This log entry collects the volume per atom, density of states near the Fermi level and density of 6 crystals of space group P6_3/mmc, calculated at the PBE+rVV10L level in VASP.

| crystal | volume per atom (Å³) | DOS within 0.2 eV of the Fermi level (states/eV per atom) | density (g/cm³) |
|---|---|---|---|
| Ag | 17.41 | 0.276 | 10.3 |
| Cu3Sn | 14.40 | 0.263 | 8.9 |
| RuSe2 | 20.38 | 1.009 | 7.0 |
| TaS2 | 19.90 | 0.751 | 6.8 |
| Y2In | 28.08 | 1.308 | 5.8 |
| Sc2In | 22.95 | 1.366 | 4.9 |

At the top of the range sits Y2In, with a volume per atom of 28.08 Å³. Cu3Sn is at the bottom with 14.40 Å³. There is a general tendency for a higher density of states near the Fermi level to come with a larger volume per atom. An exception is Sc2In against Y2In. Its density of states near the Fermi level is higher (1.366 states/eV per atom against 1.308 states/eV per atom), yet its volume per atom is smaller (22.95 Å³ against 28.08 Å³).